Values of change in volume per atom and distance to the site's neighbours for point defects in crystals that contain selenium

For each of 19 point defects in crystals that contain selenium, the table gives the change in volume per atom and distance to the site's neighbours as calculated with PET-MAD-S 1.6+D3(BJ) in UPET 0.3.1.

```
crystal      crystal structure                                                              defect  change in volume (%)  mean distance to neighbours (Å)
Sn2SeS3                   P3m1                                                             8.33% I                   4.7                           3.0149
HfSn3SeS7                   Pm                                          Al-doped, cell of 24 atoms                  -2.4                           2.4691
InAgSe2                  I-42d                                          Ge-doped, cell of 32 atoms                  -1.1                           2.4090
InSb3Te3Se3                R3m                                                            8.33% Sn                  -0.5                           2.9789
BiSbTe2Se                  R3m                                                            14.3% As                  -0.5                           2.9619
HfSe2                CdI2 type  Sb-doped, −1% biaxial strain in the (0001) plane, cell of 27 atoms                   0.0                           2.8946
Zn5HgSe3S3                P3m1                                          Mg-doped, cell of 36 atoms                   0.8                           2.5131
Sb4Se3S3                P2_1/m                                                            12.5% Cd                  -1.9                           2.7666
W2SeS3                   P-3m1                                                            4.17% As                   0.3                           2.5492
GeSn4Se5S5                P3m1                                                            6.67% Cl                   0.4                           2.7620
Bi4Se3                    R-3m                                           N-doped, cell of 28 atoms                  -2.4                           2.2574
GaCuSe2                  I-42d                                          Au-doped, cell of 40 atoms                   1.1                           2.5632
InSe                       R3m                                                              25% Al                  -4.4                           2.5386
HfSnSeS3                  P3m1                                          Cl-doped, cell of 24 atoms                  -1.0                           2.6596
Cu3PSe4                  I-42m                                          Si-doped, cell of 32 atoms                   0.1                           2.2856
Zr3Se4S2                    R3                                          As-doped, cell of 36 atoms                  -0.2                           2.6284
ZrSe3                   P2_1/m                                                            8.33% Bi                  -1.5                           3.0520
BiSbSe3                   Pnma                                                            12.5% Sn                  -0.5                           3.0868
HfSeS                     P2/m                                           I-doped, cell of 24 atoms                   2.1                           2.9737
```

The change in volume per atom does not follow the distance to the site's neighbours in any consistent way here. Mean change in volume per atom: -2.0 % for the 3 crystals that contain indium, -0.1 % for the rest. The change in volume per atom ranges from -4.4 % for InSe with 25% Al to 4.7 % for Sn2SeS3 with 8.33% I.